Calculated mean nearest-neighbour distance, density and formation energy of crystals that contain germanium

We calculate the mean nearest-neighbour distance, density and formation energy of 7 crystals that contain germanium with r2SCAN+rVV10, using the unnamed code, and collect the results in the table below.

```
crystal      structure  mean nearest-neighbour distance (Å)  density (g/cm³)  formation energy (eV/atom)
Si3Ge2Sn3C4       P3m1                               2.0653            5.244                        0.46
ZnGe4PbN2        P-6m2                               2.3565            6.973                        0.38
SiGe2Pb3          P3m1                               2.7045            7.149                        0.32
SiGe2C3           P3m1                               1.9230            5.116                        0.10
SiGe2Sn3          P3m1                               2.6185            5.252                        0.07
Si7Ge2C5           R3m                               1.9568            3.601                        0.06
CoGe2         fluorite                               2.4177            7.792                       -0.04
```

- In most cases a larger mean nearest-neighbour distance comes with a higher density.
- A case that does not fit is the comparison of SiGe2Pb3 (mean nearest-neighbour distance 2.7045 Å, density 7.149 g/cm³) with CoGe2 (mean nearest-neighbour distance 2.4177 Å, density 7.792 g/cm³), where the larger mean nearest-neighbour distance is accompanied by a lower density.
- Among the crystals, CoGe2 reaches the highest density with 7.792 g/cm³, while Si7Ge2C5 shows the lowest density with 3.601 g/cm³.
- The mean density is 4.654 g/cm³ among the 3 crystals that contain carbon and 6.792 g/cm³ among the others.